Computed electronic permittivity, formation energy and maximum zone-centre phonon frequency without LO shift of crystals that contain thallium

Each row is one of 13 crystals that contain thallium. The columns hold electronic permittivity, formation energy and maximum zone-centre phonon frequency without LO shift. The values come from PBEsol calculations run in VASP 6.6.1.

```
crystal            structure  electronic relative permittivity  formation energy (eV/atom)  max. phonon at Γ, no LO shift (cm⁻¹)
TaTl3O4                I-43m                               5.8                       −1.54                                   798
KTlO                    C2/m                               5.2                       −1.01                                   355
TlCl               rock salt                               4.7                       −0.96                                    77
TlTcO4                I4_1/a                               4.3                       −1.43                                   903
Tl2CdCl4              I4/mmm                               4.1                       −1.01                                   265
KTlBr2                 P-3m1                               3.6                       −1.35                                   125
ZnTlF3      cubic perovskite                               3.5                       −2.09                                   369
Na4TlBrCl4              R-3m                               3.1                       −1.62                                   236
NbTlF8                  Amm2                               3.0                       −2.54                                   709
ScTlF4                P4/mmm                               2.8                       −3.18                                   528
TlAgGeF6               F-43m                               2.7                       −2.01                                   571
Tl2SiF6                Fm-3m                               2.7                       −2.65                                   704
KNa2TlF6               Fm-3m                               2.0                       −2.20                                   501
```

Crystals with a higher electronic permittivity mostly have a higher formation energy as well. TaTl3O4 and Tl2CdCl4 run against this tendency. The electronic permittivity of TaTl3O4 is higher, at 5.8 against 4.1. Yet its formation energy is lower, at −1.54 eV/atom against −1.01 eV/atom.